# Mean nearest-neighbour distance and density of crystals that contain sulfur

For 12 crystals that contain sulfur, the mean nearest-neighbour distance and density listed here come from calculations with SevenNet-0, carried out in SevenNet. Unlike the other columns, the mean atomic mass needs no calculation of this kind, since it comes straight from the formula.

| crystal | structure | mean nearest-neighbour distance (Å) | mean atomic mass (u) | density (g/cm³) |
|---|---|---|---|---|
| Ge2SnS3 | P4/mmm | 2.6630 | 60.02 | 4.5 |
| Pb4SeS3 | P4/mmm | 3.0030 | 125.49 | 7.5 |
| Zn2SeS | R-3m | 2.6132 | 60.45 | 5.6 |
| TaCuS3 | Pnma | 2.2998 | 68.14 | 5.6 |
| CoAg2SnS4 | I-42m | 2.3514 | 65.20 | 4.8 |
| Zn6TeSeS4 | R3 | 2.4028 | 60.59 | 4.5 |
| Cd3TeS2 | P3m1 | 2.6155 | 88.16 | 5.0 |
| ZrHfS4 | Cmmm | 2.5414 | 66.33 | 4.7 |
| CdPb2SeS2 | P-3m1 | 2.9112 | 111.65 | 7.2 |
| Mg2TeS | Cm | 2.5517 | 52.07 | 3.1 |
| Ca2MgSO6 | Fm-3m | 1.9267 | 23.25 | 3.7 |
| TiSn3TeS7 | R3m | 2.5430 | 63.00 | 4.3 |

At one end of the range stands Pb4SeS3, whose density of 7.5 g/cm³ is the highest here. At the other end is Mg2TeS, with 3.1 g/cm³. In most cases, the crystals with the higher mean atomic mass are also the ones with the higher density.

The comparison between ZrHfS4 and Zn2SeS breaks the pattern. The mean atomic mass is 66.33 u for ZrHfS4 and 60.45 u for Zn2SeS, but the density of ZrHfS4, 4.7 g/cm³, is lower than the 5.6 g/cm³ found for Zn2SeS. At first sight it seems odd that ZrHfS4 is the less dense of the two, since its atoms are heavier than those of Zn2SeS. The explanation lies in space: each atom of ZrHfS4 takes up 23.3 Å³ on average, against 18.0 Å³ for Zn2SeS, and that more than offsets the extra mass. Taken as a group, the 4 crystals that contain selenium reach an average density of 6.2 g/cm³, whereas the rest average 4.5 g/cm³. Whether all of these crystals can be produced is a question such calculations leave open. Some of them are, for now, purely hypothetical.